## Survey of effective hole mass and energy above the bulk across single layers

This section reports calculated effective hole mass and energy above the bulk for 12 single layers. All values come from rVV10 calculations carried out in VASP.

| crystal | hole mass (mₑ) | energy above the bulk (J/m²) |
|---|---|---|
| Al2Se5 | 1.90 | 0.332 |
| SnBiSbTe4 | 0.19 | 0.434 |
| GeSnF4 | 2.31 | 0.494 |
| Ge2SeS | 0.40 | 0.530 |
| WTe2 | 0.42 | 0.448 |
| Bi2Te3 | 0.56 | 0.401 |
| MgPSe3 | 0.55 | 0.324 |
| InS | 3.86 | 0.323 |
| V2MoO8 | 6.90 | 0.486 |
| HfIn2Se3 | 0.45 | 0.516 |
| MoSe2 | 0.67 | 0.456 |
| WMoO6 | 1.21 | 0.459 |

The effective hole mass and the energy above the bulk do not appear to be related in any consistent way here. Averaged over the 3 crystals that contain molybdenum, the effective hole mass is 2.93 mₑ. For the remaining crystals the average is 1.18 mₑ.